We calculate the formation energy, volume per atom and net spin moment per atom of 11 crystals that contain aluminium with PBE, running VASP, and collect the results in this table. We derive the mean atomic mass from the chemical formula, not from the calculations.

| crystal | formation energy (eV/atom) | volume per atom (Å³) | mean atomic mass (u) | net moment per atom (μB) |
|---|---|---|---|---|
| Ba2AlCo2 (C2) | 0.170 | 25.39 | 84 | 0.000 |
| LaMg2MnAl2 (Cmcm) | 0.018 | 22.04 | 49 | 0.548 |
| La2AlCo2As (P4mm) | -0.597 | 21.06 | 83 | 0.138 |
| SrAl9Fe2 (P6/mmm) | -0.308 | 17.83 | 37 | 0.000 |
| HfMnAl (Amm2) | -0.353 | 15.94 | 87 | 0.000 |
| Al3NiMo12 (Pmmm) | -0.159 | 15.13 | 81 | 0.000 |
| Sc4Al6Ni6Ru (Im-3m) | -0.603 | 14.90 | 47 | 0.000 |
| Al13Fe4Si4 (F-43m) | -0.222 | 14.80 | 33 | 0.000 |
| TiAl2Co4W (P4/mmm) | -0.338 | 12.69 | 65 | 0.482 |
| Ti2Cr2AlN3 (P6_3mc) | -0.928 | 10.86 | 34 | 0.478 |
| MgAl4CuO8 (F-43m) | -2.631 | 9.73 | 23 | 0.071 |

The volume per atom ranges from 9.73 Å³ for MgAl4CuO8 to 25.39 Å³ for Ba2AlCo2. The data show a tendency for the volume per atom to follow the formation energy, so crystals with a higher formation energy mostly show a larger volume per atom. Compare Al13Fe4Si4 with La2AlCo2As: Al13Fe4Si4 has a higher formation energy (-0.222 eV/atom against -0.597 eV/atom), and still its volume per atom is smaller (14.80 Å³ against 21.06 Å³).